Here are minimum optical phonon frequency, maximum zone-centre phonon frequency without LO shift and lattice parameter a for 9 crystals of space group P-43m that contain tellurium. Every value was calculated with PET-OMat-S+D3(BJ), using UPET 0.3.1.

<table>
<tr><th>crystal</th><th>min. optical phonon at Γ (cm⁻¹)</th><th>max. phonon at Γ, no LO shift (cm⁻¹)</th><th>a (Å)</th></tr>
<tr><td>Zn4TeSe3</td><td>59.38</td><td>207</td><td>5.771</td></tr>
<tr><td>Zn4Te3Se</td><td>44.17</td><td>192</td><td>5.984</td></tr>
<tr><td>Mg3BeTe4</td><td>52.33</td><td>421</td><td>6.209</td></tr>
<tr><td>Mg4Te3Se</td><td>45.58</td><td>294</td><td>6.288</td></tr>
<tr><td>Mg3ZnTe4</td><td>45.69</td><td>279</td><td>6.338</td></tr>
<tr><td>Cd4Te3Se</td><td>27.82</td><td>167</td><td>6.425</td></tr>
<tr><td>Mg3CdTe4</td><td>33.42</td><td>272</td><td>6.442</td></tr>
<tr><td>Mg3HgTe4</td><td>21.77</td><td>269</td><td>6.448</td></tr>
<tr><td>Hg4Te3Se</td><td>10.37</td><td>148</td><td>6.464</td></tr>
</table>

Of all entries, Hg4Te3Se shows the largest lattice parameter a, 6.464 Å, and Zn4TeSe3 the smallest, 5.771 Å. In general, a higher minimum optical phonon frequency goes with a smaller lattice parameter a in this table.

Against the tendency, Mg3ZnTe4 and Zn4Te3Se stand the other way round in lattice parameter a: Mg3ZnTe4 has the higher minimum optical phonon frequency (45.69 cm⁻¹ vs. 44.17 cm⁻¹), but a lattice parameter a of 6.338 Å, which is larger than 5.984 Å. Going down the group in Mg3ZnTe4 6.338 Å, Mg3CdTe4 6.442 Å, Mg3HgTe4 6.448 Å, the lattice parameter a rises at every step.